Density of states near the Fermi level and degree of spin polarisation near the Fermi level for a set of crystals of space group I-4m2 that contain silicon

For each of 9 crystals of space group I-4m2 that contain silicon, the table lists the density of states near the Fermi level and degree of spin polarisation near the Fermi level. These are computed values, obtained with PBEsol as implemented in VASP 6.6.1.

| crystal | DOS within 0.2 eV of the Fermi level (states/eV per atom) | degree of spin polarisation (%) |
|---|---|---|
| LaCoAgSi2 | 0.74 | 41 |
| ZrVIrSi2 | 0.66 | 40 |
| HfCoWSi2 | 0.87 | 36 |
| PrMnCoSi2 | 1.99 | 28 |
| ZrCoMoSi2 | 0.97 | 28 |
| LaMnCoSi2 | 0.76 | 24 |
| LaCoPtSi2 | 0.57 | 16 |
| CoNi2Pt3Si3 | 0.74 | 5 |
| ZrVCoSi2 | 0.73 | 4 |

The highest density of states near the Fermi level in the table belongs to PrMnCoSi2, at 1.99 states/eV per atom. The lowest belongs to LaCoPtSi2, at 0.57 states/eV per atom. In this table, the degree of spin polarisation near the Fermi level and the density of states near the Fermi level show no clear relation.